Results for crystals that contain fluorine: mean nearest-neighbour distance and electronic permittivity

We calculated the mean nearest-neighbour distance and electronic permittivity of 13 crystals that contain fluorine with PBE, using VASP 6.6.1, and collected the results in this table.

```
crystal            mean nearest-neighbour distance (Å)  electronic relative permittivity
CaPdF6 (R-3)                                      1.98                               2.6
YHF2 (P4/mmm)                                     2.16                               2.3
RbKGeF6 (P3m1)                                    2.09                               2.0
K2MgZnF6 (Fm-3m)                                  2.20                               2.2
RbF (rock salt)                                   2.87                               2.1
CaCdF4 (R-3m)                                     2.38                               2.5
Rb2GeF6 (Fm-3m)                                   2.12                               1.9
ZnF2 (P4_2/mnm)                                   2.07                               2.5
NaBiF4 (R-3m)                                     2.37                               2.7
MgSc2N2F2 (F-43m)                                 2.06                               4.2
LaF3 (ReO3 type)                                  2.34                               2.0
KCaCO3F (P-6m2)                                   1.79                               2.4
LiPF6 (R-3)                                       1.69                               1.9
```

The mean nearest-neighbour distance doesn't follow the electronic permittivity in any obvious pattern across this table. RbF comes out on top for mean nearest-neighbour distance with 2.87 Å, while LiPF6 sits at the bottom with 1.69 Å.

Whether every one of these crystals can be made is not something these calculations show. A few exist only on paper.